The density and transverse speed of sound of crystals that contain scandium

Using UPET and PET-OMAD-S, we obtained the density and transverse speed of sound of 8 crystals that contain scandium, listed in the table that follows. The mean atomic mass listed alongside is simply derived from each formula.

```
crystal           mean atomic mass (u)  density (g/cm³)  transverse speed of sound (km/s)
ScNbGe2Te8 (Cm)                 108.66              6.5                               1.6
ScAgTeS (Pmm2)                   78.12              5.8                               2.3
Sc3Ni2Pt (P-3m1)                 74.56              7.7                               2.5
Y2ScInN4 (P4mm)                  49.20              6.2                               4.2
ScInN2 (R3m)                     46.95              5.3                               2.9
Sc3Ga3In2N8 (Pm)                 42.86              5.3                               3.1
Sc3InN4 (Pm-3m)                  38.21              5.5                               5.0
Sc2TiB6 (R-3m)                   22.52              4.0                               7.1
```

On the whole, the mean atomic mass falls as the transverse speed of sound rises. One departure concerns Y2ScInN4 and ScInN2. With 4.2 km/s, Y2ScInN4 has a higher transverse speed of sound than ScInN2 with 2.9 km/s, but its mean atomic mass is higher: 49.20 u compared with 46.95 u. Of all the entries, Sc2TiB6 reaches the highest transverse speed of sound (7.1 km/s), while ScNbGe2Te8 has the lowest transverse speed of sound (1.6 km/s).